# Values of volume per atom and density in crystals of space group R-3m that contain chlorine

Calculations with MACE-MPA-0, run in MACE, provide the volume per atom and density of the 12 crystals of space group R-3m that contain chlorine below. Unlike the other columns, the mean atomic mass follows directly from the formula, not from the calculations.

```
crystal     mean atomic mass (u)  volume per atom (Å³)  density (g/cm³)
Cu2H3ClO3                  23.73                  11.1             3.56
Li5NCl2                    14.95                  13.6             1.83
Li4BrCl3                   26.75                  18.2             2.44
Na2HCl                     20.61                  18.4             1.86
Li4ICl3                    32.63                  19.7             2.74
Li2ICl                     44.06                  22.5             3.25
K2LiLuCl6                  47.28                  27.8             2.82
Rb2LiLuCl6                 56.55                  28.8             3.26
Cs2LiLuCl6                 66.04                  30.3             3.62
K2BrCl                     48.39                  35.1             2.29
Ba2PCl                     85.27                  35.8             3.96
Cs4VBiCl12                 67.61                  36.1             3.11
```

As a rule, the mean atomic mass is higher where the volume per atom is larger, with some exceptions. Against the trend, the mean atomic mass of Li5NCl2 is lower than that of Cu2H3ClO3, 14.95 u against 23.73 u, although its volume per atom is larger, 13.6 Å³ against 11.1 Å³.

Compare K2BrCl and Ba2PCl. Their volumes per atom almost agree, 35.1 Å³ against 35.8 Å³, but their mean atomic masses differ clearly, 48.39 u against 85.27 u. Cs4VBiCl12 shows the largest volume per atom in the table, at 36.1 Å³, while Cu2H3ClO3 shows the smallest volume per atom, at 11.1 Å³.